### Volume per atom and density of states near the Fermi level of crystals that contain carbon

The volume per atom and density of states near the Fermi level given below were computed for 7 crystals that contain carbon at the LDA level, with VASP used for all runs.

```json
[
  {"crystal": "HfNb2CN2", "structure": "P3m1", "volume per atom (Å³)": 10.8, "DOS within 0.2 eV of the Fermi level (states/eV per atom)": 0.403},
  {"crystal": "HfTa2C3", "structure": "I4/mmm", "volume per atom (Å³)": 11.2, "DOS within 0.2 eV of the Fermi level (states/eV per atom)": 0.284},
  {"crystal": "NbW2C2N", "structure": "P3m1", "volume per atom (Å³)": 10.3, "DOS within 0.2 eV of the Fermi level (states/eV per atom)": 0.216},
  {"crystal": "YNiBC", "structure": "P4/nmm", "volume per atom (Å³)": 11.5, "DOS within 0.2 eV of the Fermi level (states/eV per atom)": 0.193},
  {"crystal": "HfTiC2", "structure": "R-3m", "volume per atom (Å³)": 10.9, "DOS within 0.2 eV of the Fermi level (states/eV per atom)": 0.150},
  {"crystal": "Ga2CO", "structure": "P3m1", "volume per atom (Å³)": 12.0, "DOS within 0.2 eV of the Fermi level (states/eV per atom)": 0.123},
  {"crystal": "Zn3CS", "structure": "Pmmm", "volume per atom (Å³)": 14.4, "DOS within 0.2 eV of the Fermi level (states/eV per atom)": 0.072}
]
```

The smallest volume per atom is obtained for NbW2C2N (10.3 Å³) and the largest volume per atom for Zn3CS (14.4 Å³). Where a crystal has a larger volume per atom than another, its density of states near the Fermi level is in most cases lower. An exception is found for HfNb2CN2 and NbW2C2N: HfNb2CN2 has the larger volume per atom of the two (10.8 Å³ against 10.3 Å³), yet its density of states near the Fermi level is higher (0.403 states/eV per atom against 0.216 states/eV per atom). HfNb2CN2 and HfTiC2 have almost the same volume per atom (10.8 Å³ and 10.9 Å³), but clearly differ in density of states near the Fermi level (0.403 states/eV per atom and 0.150 states/eV per atom).

The densities should be read as slightly high, since LDA usually gives volumes a little smaller than measured.